# Table of formation energy, volume per atom and band gap for crystals that contain calcium

In this exercise we work with 11 crystals that contain calcium, whose formation energy, volume per atom and band gap were computed at the TM level in VASP. The mean atomic mass is not a calculated result: it follows directly from the formula.

```
crystal,structure,formation energy (eV/atom),volume per atom (Å³),band gap (eV),mean atomic mass (u)
CaZnTe2,P-31m,-0.800,27.6,0.0,90.2
CaCo2Ge2,I4/mmm,-0.494,15.7,0.0,60.6
CaAg2Ge2,I4/mmm,-0.320,19.8,0.0,80.2
CaZn5Te6,P-31m,-0.346,24.2,0.0,94.4
CaCu2Ge2,I4/mmm,-0.405,16.8,0.0,62.5
CaSiAs2,I-42d,-0.600,23.2,0.8,54.5
Ca4H7F,P-43m,-1.036,13.1,1.1,15.5
CaPbO3,R-3,-1.893,14.6,1.5,59.1
CaReF6,R-3m,-2.708,12.5,1.8,42.5
CaGeO3,R-3,-2.380,11.7,3.9,32.1
Ca4H3F5,P-43m,-2.749,13.4,4.8,21.5
```

At the top of the range stands CaAg2Ge2, with a formation energy of -0.320 eV/atom. At the bottom stands Ca4H3F5, with -2.749 eV/atom. If the rows are compared pairwise, the one with the larger band gap usually has the lower formation energy.

Compare CaSiAs2 with CaZnTe2. With 0.8 eV against 0.0 eV, CaSiAs2 has the larger band gap, and still its formation energy is higher: -0.600 eV/atom against -0.800 eV/atom. Among the crystals, 3 contain fluorine. Their mean formation energy is -2.164 eV/atom, while that of the others is -0.905 eV/atom.